Crystals of space group R3m that contain sulfur and their calculated effective electron mass, density and band gap

Calculations with PBE in VASP 6.6.1 yielded the effective electron mass, density and band gap of 17 crystals of space group R3m that contain sulfur, which are listed below.

\begin{tabular}{lrrr}
\hline
crystal & electron mass (mₑ) & density (g/cm³) & band gap (eV) \\
\hline
LiScS2 & 1.834 & 2.1 & 1.923 \\
MgZn4SeS4 & 0.171 & 3.8 & 1.705 \\
Zn7SeS6 & 0.156 & 4.2 & 1.460 \\
RbK3SeS4 & 1.977 & 2.3 & 1.326 \\
Cd6PbS7 & 0.206 & 4.8 & 1.089 \\
LiBS2 & 0.486 & 2.2 & 1.059 \\
KCrSeS & 0.471 & 3.8 & 1.044 \\
Sn4SeS7 & 0.431 & 4.3 & 0.966 \\
NaCrSeS & 0.437 & 3.9 & 0.933 \\
LiCrSeS & 0.869 & 4.1 & 0.898 \\
Cd2Pb3SeS4 & 0.187 & 7.0 & 0.858 \\
KScTeS & 0.715 & 3.6 & 0.755 \\
Cu3TeS3Cl & 0.371 & 4.5 & 0.727 \\
Zn4CdSeS4 & 0.132 & 4.4 & 0.692 \\
Cd5SeS4 & 0.099 & 4.8 & 0.678 \\
Mg5Zn3S8 & 0.400 & 3.4 & 0.671 \\
Zn2Cd3SeS4 & 0.112 & 4.6 & 0.626 \\
\hline
\end{tabular}

The effective electron mass tends to be smaller where the density is higher, although the trend is not strict. Not all crystals follow this pattern. The density is higher for LiCrSeS (4.1 g/cm³) than for Mg5Zn3S8 (3.4 g/cm³), whereas the effective electron mass of LiCrSeS (0.869 mₑ) is larger than that of Mg5Zn3S8 (0.400 mₑ).

The band gaps reported here were calculated with PBE, which usually yields values smaller than those measured.